Listed here are 13 crystals that contain titanium and their shear modulus, longitudinal speed of sound and mean nearest-neighbour distance, each value calculated by VASP 6.6.1 with r2SCAN.

```
crystal            structure  shear modulus (GPa)  longitudinal speed of sound (km/s)  mean nearest-neighbour distance (Å)
TiGeO4                 F-43m                   23                                 8.0                                1.757
TiO2                  P6_222                   12                                 6.6                                1.812
ZrTiAl4O10              Amm2                   90                                 8.8                                1.866
TiSnO3                  P4mm                   39                                 4.9                                1.954
TiVN2                 P4/mmm                  183                                 9.8                                2.085
Ti2Pb2O5              P4/mmm                   58                                 4.9                                2.136
Ba2TiPbO6               P4mm                   78                                 5.7                                2.155
BaTiO3      cubic perovskite                  119                                 7.5                                2.164
Ti3AlC2             P6_3/mmc                  139                                 9.1                                2.232
Ti6AlSnC2              Fm-3m                   74                                 7.1                                2.275
TiS2                   Fd-3m                   34                                 5.6                                2.427
TiS                   I4_1md                  109                                 8.1                                2.477
TiFe               CsCl type                  114                                 7.2                                2.545
```

On the whole, shear modulus follows longitudinal speed of sound: the higher the longitudinal speed of sound, the higher the shear modulus, with exceptions. Compare TiGeO4 and Ba2TiPbO6. TiGeO4 has a higher longitudinal speed of sound (8.0 km/s vs 5.7 km/s), but its shear modulus is lower: 23 GPa vs 78 GPa. Shear modulus spans from 12 GPa for TiO2 to 183 GPa for TiVN2. For TiGeO4 and TiS, longitudinal speed of sound nearly matches (8.0 km/s vs 8.1 km/s), but shear modulus does not (23 GPa vs 109 GPa). Mean shear modulus: 60 GPa for the 7 crystals that contain oxygen, 109 GPa for the others.